Computed maximum shift of a host atom, outward shift of the neighbours and defect formation energy for a set of point defects in crystals that contain germanium

This table contains 8 point defects in crystals that contain germanium. For each, the maximum shift of a host atom, outward shift of the neighbours and defect formation energy were calculated with PBEsol in GPAW.

```json
[
  {"crystal": "Ge6TeSe2S3", "crystal structure": "P3m1", "defect": "Te-on-S antisite (site 2 of 3), cell of 36 atoms", "max. shift of a host atom (Å)": 0.210, "mean outward shift of neighbours (Å)": 0.15, "defect formation energy (eV)": 0.654},
  {"crystal": "Si7Ge2C", "crystal structure": "Cm", "defect": "Ge-on-Si antisite (site 5 of 7), cell of 30 atoms", "max. shift of a host atom (Å)": 0.117, "mean outward shift of neighbours (Å)": 0.09, "defect formation energy (eV)": 0.171},
  {"crystal": "WMoSi2Ge2", "crystal structure": "P4mm", "defect": "Ge-on-Si antisite (next to 5 Ge, 4 Mo and 1 W), cell of 24 atoms", "max. shift of a host atom (Å)": 0.023, "mean outward shift of neighbours (Å)": 0.02, "defect formation energy (eV)": 0.502},
  {"crystal": "ZrSi2Ge3N8", "crystal structure": "R-3m", "defect": "N vacancy (next to 1 Si), cell of 27 atoms", "max. shift of a host atom (Å)": 0.335, "mean outward shift of neighbours (Å)": 0.01, "defect formation energy (eV)": 2.064},
  {"crystal": "Si5Ge", "crystal structure": "Imm2", "defect": "Si vacancy (next to 4 Si), cell of 29 atoms", "max. shift of a host atom (Å)": 0.453, "mean outward shift of neighbours (Å)": -0.34, "defect formation energy (eV)": 3.497},
  {"crystal": "SiGe", "crystal structure": "C2/m", "defect": "Ge vacancy (next to 2 Ge and 2 Si), cell of 31 atoms", "max. shift of a host atom (Å)": 0.420, "mean outward shift of neighbours (Å)": -0.36, "defect formation energy (eV)": 3.041},
  {"crystal": "Si7Ge", "crystal structure": "Pm", "defect": "Si vacancy (site 5 of 7), cell of 31 atoms", "max. shift of a host atom (Å)": 0.625, "mean outward shift of neighbours (Å)": -0.38, "defect formation energy (eV)": 3.431},
  {"crystal": "Ge7Sn", "crystal structure": "P3m1", "defect": "Sn vacancy, cell of 31 atoms", "max. shift of a host atom (Å)": 0.637, "mean outward shift of neighbours (Å)": -0.54, "defect formation energy (eV)": 2.070}
]
```

In most cases, a larger outward shift of the neighbours goes with a smaller maximum shift of a host atom. The tendency does not hold for the Te-on-S antisite in Ge6TeSe2S3 compared with the Ge-on-Si antisite in WMoSi2Ge2. Although the outward shift of the neighbours of the Te-on-S antisite in Ge6TeSe2S3 is larger, at 0.15 Å against 0.02 Å, its maximum shift of a host atom of 0.210 Å is larger than the 0.023 Å of the Ge-on-Si antisite in WMoSi2Ge2. The maximum shift of a host atom ranges from 0.023 Å for the Ge-on-Si antisite in WMoSi2Ge2 to 0.637 Å for the Sn vacancy in Ge7Sn.

The defects are neutral, and their energies are for atoms exchanged with the pure elements.